The values in the table were obtained from SevenNet-0+D3(BJ) calculations in SevenNet and cover the lattice parameter b and volume per atom of 7 crystals of space group Pm that contain selenium.

| crystal | b (Å) | volume per atom (Å³) |
|---|---|---|
| ZnBe3SeO3 | 3.0954 | 11.1 |
| HfSn3SeS7 | 3.6816 | 22.3 |
| Zr3HfSe6S2 | 3.7009 | 23.6 |
| Ga3InSe2S2 | 3.7477 | 24.6 |
| Sb2As2Te5Se | 4.1195 | 28.5 |
| CdHg5Se6 | 4.3691 | 29.5 |
| InSb3Te5Se | 4.2101 | 30.2 |

The lattice parameter b ranged from 3.0954 Å for ZnBe3SeO3 to 4.3691 Å for CdHg5Se6, so these two crystals had the smallest and the largest lattice parameter b in the set. A larger volume per atom tended to go with a larger lattice parameter b in this set. Against this tendency, InSb3Te5Se had a larger volume per atom than CdHg5Se6 (30.2 Å³ against 29.5 Å³) but a lattice parameter b that was smaller (4.2101 Å against 4.3691 Å).